Crystals that contain antimony: density and mean nearest-neighbour distance

In this section we turn to 15 crystals that contain antimony, whose density and mean nearest-neighbour distance were calculated with optB88-vdW using CP2K 2026.2 and are set out in the table below. Unlike the other columns, the mean atomic mass requires no calculation of this kind, since it is fixed by the formula alone.

```
crystal	structure	density (g/cm³)	mean nearest-neighbour distance (Å)	mean atomic mass (u)
B6Sb	R-3m	4.241	1.819	26.7
CuSbS2	R3m	4.497	2.405	62.4
Sb2S3	R-3m	4.484	2.768	67.9
AlInSbN	P3m1	5.124	2.178	69.4
Ga5Sb2AsP2	P1	4.813	2.477	72.9
AlSb	rock salt	4.982	2.916	74.4
SbS	P-3m1	4.814	2.798	76.9
Al2GaSb3	Imm2	4.451	2.701	81.5
GaIn3SbAs2P	Pm	5.082	2.586	89.6
GaSb	zinc blende	5.206	2.707	95.7
InAlSb2	P3m1	4.787	2.747	96.3
SbSe	P-3m1	5.680	2.907	100.4
GeSb2Te2Se2	R3m	5.733	2.919	104.2
GeSb2Te3Se	R3m	5.862	2.982	111.1
Bi3SbTeSe3S2	Cm	6.559	2.890	117.7
```

Among these crystals the mean nearest-neighbour distance is largest for GeSb2Te3Se, at 2.982 Å, and smallest for B6Sb, at 1.819 Å. Comparing the mean nearest-neighbour distance with the mean atomic mass, one finds that the two mostly rise together, a larger mean nearest-neighbour distance going with a higher mean atomic mass in most of the table. A departure from this tendency is seen for AlSb and InAlSb2. Of the two, AlSb has the larger mean nearest-neighbour distance, 2.916 Å compared with 2.747 Å, whereas its mean atomic mass, 74.4 u, is lower than the 96.3 u of InAlSb2. The tendency is broken as well by Sb2S3 and GaIn3SbAs2P. Of the two, Sb2S3 has the larger mean nearest-neighbour distance (2.768 Å against 2.586 Å), whereas its mean atomic mass is lower: 67.9 u for Sb2S3 and 89.6 u for GaIn3SbAs2P. AlSb and Bi3SbTeSe3S2 have nearly the same mean nearest-neighbour distance, 2.916 Å and 2.890 Å, but their mean atomic masses differ clearly, at 74.4 u and 117.7 u.